Calculated formation energy and minimum direct gap for crystals of space group Cm that contain phosphorus

For 14 crystals of space group Cm that contain phosphorus, I calculated the formation energy and minimum direct gap with PBEsol in the unnamed code, and the results are in the table below.

```
crystal,formation energy (eV/atom),minimum direct gap (eV)
Ag2P2Te3S3,-0.037,0.17
B4SbAsP2,-0.043,0.95
AlIn2BP4,-0.108,0.20
GaIn3P4,-0.242,0.65
AlGa2In3As3P3,-0.250,0.20
AlIn5As2P4,-0.252,0.60
Ga2In2AsP3,-0.274,0.59
Ga4SbAsP2,-0.276,0.22
AlGaIn4P6,-0.286,0.96
AlGa4InAs2P4,-0.358,1.19
AlGa3As2P2,-0.395,1.17
AlGaAsP,-0.430,1.54
Al6As5P,-0.457,1.70
B6PN5,-0.847,1.92
```

The highest formation energy belongs to Ag2P2Te3S3 (-0.037 eV/atom), while B6PN5 has the lowest (-0.847 eV/atom). Where the minimum direct gap is larger, the formation energy tends to be lower. Against this, B4SbAsP2 has a larger minimum direct gap than Ga4SbAsP2 (0.95 eV against 0.22 eV), while its formation energy is higher: -0.043 eV/atom against -0.276 eV/atom.